# Numerical results for films with (10-10) faces: density of states near the Fermi level and maximum atomic spin moment

The following table holds the density of states near the Fermi level and maximum atomic spin moment of 13 films with (10-10) faces. The values come from calculations in SIESTA with PBE. The structures used here come from a prior relaxation with PBEsol.

```
crystal         crystal structure                     film  DOS within 0.2 eV of the Fermi level (states/eV per atom)  max. spin moment of an atom (μB)
AlCo(10-10)                  R-3m                    4.6 Å                                                      0.717                              1.44
MnCrTe2(10-10)              P-3m1                   10.6 Å                                                      0.551                              4.13
V3P2Se(10-10)                   –   8 Å, Se at the surface                                                      0.989                              0.97
FeNi(10-10)                  R-3m                    3.6 Å                                                      1.163                              3.00
Zr3Ti(10-10)                    –  11 Å, Ti at the surface                                                      1.492                              1.17
CoPd(10-10)                  R-3m                    6.1 Å                                                      1.186                              2.01
MnCoS2(10-10)               P-3m1                    5.7 Å                                                      0.700                              1.89
FeCo(10-10)                  R-3m                    4.3 Å                                                      1.070                              3.00
V3P2S(10-10)                    –    8 Å, S at the surface                                                      0.915                              1.04
FeSb(10-10)             NiAs type                   13.7 Å                                                      1.123                              1.88
CrFeTe2(10-10)              P-3m1                    6.9 Å                                                      0.889                              3.28
Co2Cu(10-10)                P-3m1                   10.7 Å                                                      0.853                              1.86
V3AsP2(10-10)                   –   8 Å, As at the surface                                                      0.820                              0.78
```

The maximum atomic spin moment is largest for MnCrTe2(10-10), at 4.13 μB, and smallest for V3AsP2(10-10), at 0.78 μB. In this set, the maximum atomic spin moment does not follow the density of states near the Fermi level in any clear way. The 3 crystals that contain vanadium have a mean maximum atomic spin moment of 0.93 μB, the others a mean of 2.37 μB.